Minimum optical phonon frequency, mean nearest-neighbour distance, density and maximum zone-centre phonon frequency without LO shift in crystals that contain vanadium, calculated values

The table holds 14 crystals that contain vanadium. It lists their minimum optical phonon frequency, mean nearest-neighbour distance, density and maximum zone-centre phonon frequency without LO shift. MACE was used to compute these with MACE-MPA-0.

```
crystal       structure  min. optical phonon at Γ (cm⁻¹)  mean nearest-neighbour distance (Å)  density (g/cm³)  max. phonon at Γ, no LO shift (cm⁻¹)
VPd4Si             Pmmn                           −67.12                                 2.52             9.55                                281.58
TaVBe2Ga2         P-6m2                           145.79                                 2.36             8.46                                557.92
HfNb2V3N6          P3m1                            24.84                                 2.13             8.34                                520.23
VCdO3              Cmmm                          −312.20                                 1.93             4.13                                839.60
VIr3         Cu3Au type                           112.06                                 2.72            18.41                                184.13
V3FeSi4              R3                           121.22                                 2.39             5.28                                423.07
ZrV2        cubic Laves                           −26.04                                 2.75             6.45                                144.23
NaCa2V3O10       P4/mmm                          −215.02                                 1.97             3.43                                998.84
Ti3VO8             P2/m                          −101.74                                 1.96             4.20                                755.54
HfTiV2O8           C222                          −312.18                                 1.95             5.15                                761.64
V3PbO8             Cmmm                          −134.17                                 1.94             5.99                                714.29
V3Zn8Pd          P4/mmm                            81.29                                 2.71             7.57                                244.59
SrVS3          P6_3/mmc                          −118.85                                 2.55             3.72                                359.88
VMoP2             P-6m2                            80.90                                 2.39             6.27                                393.93
```

Of all crystals here, ZrV2 has the largest mean nearest-neighbour distance. Its value is 2.75 Å. The smallest mean nearest-neighbour distance is that of VCdO3, at 1.93 Å. The mean nearest-neighbour distance mostly falls as the maximum zone-centre phonon frequency without LO shift grows. A few crystals may break this pattern. An exception: NaCa2V3O10 has a maximum zone-centre phonon frequency without LO shift of 998.84 cm⁻¹, above the 714.29 cm⁻¹ of V3PbO8. Its mean nearest-neighbour distance, 1.97 Å, is larger than the 1.94 Å of V3PbO8. In the phonon table, imaginary frequencies appear with a minus sign. Where one appears, the structure is not stable in this form.